The formation energy and band gap given below were computed for 16 crystals that contain lithium at the PBE+D3(BJ) level, with SIESTA 5.4.2 used for all runs. Whether each of these crystals can be made is not settled by calculations like these, and some exist only on paper.

\begin{tabular}{lrr}
\hline
crystal & formation energy (eV/atom) & band gap (eV) \\
\hline
BaLiTeF (P4/nmm) & -2.492 & 2.9 \\
LiCl (rock salt) & -2.100 & 6.7 \\
Li2O (antifluorite) & -2.021 & 5.1 \\
Li6IClO2 (P4/mmm) & -1.906 & 4.4 \\
Na3LiBr4 (Pm-3m) & -1.882 & 4.5 \\
NaLi3Br4 (Pm-3m) & -1.859 & 4.9 \\
Li2SO4 (P2\_1/c) & -1.856 & 6.0 \\
LiBr (wurtzite) & -1.758 & 5.1 \\
LiAlSi2N4 (I-4) & -1.412 & 3.2 \\
Li2CuBr3 (P-3m1) & -1.317 & 2.4 \\
Li2Bi2SO3 (Imm2) & -1.234 & 1.4 \\
BaLiP (P-62m) & -0.989 & 0.7 \\
Ba2NaLiSb2 (P-62m) & -0.981 & 0.7 \\
Ba2NaLiP2 (P-62m) & -0.970 & 0.8 \\
Ba2NaLiBi2 (P-62m) & -0.887 & 0.5 \\
LiAgGeS3 (P2\_1) & -0.647 & 1.6 \\
\hline
\end{tabular}

In terms of formation energy, LiAgGeS3 comes out on top with -0.647 eV/atom, and BaLiTeF at the bottom with -2.492 eV/atom. Where a crystal has a larger band gap than another, its formation energy is in most cases lower. A counterexample is given by Li2SO4 and BaLiTeF. Although Li2SO4 has the larger band gap (6.0 eV against 2.9 eV), a higher formation energy is obtained for it (-1.856 eV/atom against -2.492 eV/atom). This is also observed for LiBr and Li6IClO2. Here, LiBr is found to have the larger band gap of the two (5.1 eV, against 4.4 eV for Li6IClO2), but a formation energy of -1.758 eV/atom, which is higher than the -1.906 eV/atom of Li6IClO2.